**Computed band gap and minimum optical phonon frequency of selected crystals that contain oxygen**

We calculated the band gap and minimum optical phonon frequency of 18 crystals that contain oxygen with r2SCAN, using the unnamed code. The results are summarized in the table.

```
crystal    structure  band gap (eV)  min. optical phonon at Γ (cm⁻¹)
Ba2ZrGeO6      Fm-3m           4.49                           131.98
GeSnO4        I4_1md           1.92                           130.75
Ti3N2O3         Cmcm           1.86                           128.06
ZnSnO3           R3c           2.00                           109.90
LuScAl2O6      P-3m1           4.64                           107.36
Hf3TiO8        P-43m           3.91                           101.14
YVO4        I4_1/amd           3.34                            92.42
Zr3HfO8        I-42m           4.72                            72.90
BaInBO3F2      P-62c           4.41                            71.99
SrTiO3        P2_1/m           4.49                            62.76
ThO2            Pnma           4.02                            60.44
AgBiO2          C2/c           1.72                            38.21
SrHfO3          R-3c           4.72                           -32.44
SrTiO3          Amm2           2.35                           -33.33
HfGeO4         P-4m2           1.80                           -36.50
Ta2O5         I4/mmm           2.15                          -186.12
Sr2ZrPbO6      Fm-3m           3.24                          -186.78
KLaZrTiO6       P2/m           2.60                          -248.15
```

In this table, the band gap and the minimum optical phonon frequency show no clear relation to each other. A negative entry among these phonon frequencies marks an imaginary frequency. Where one appears, the structure is not stable in the form shown.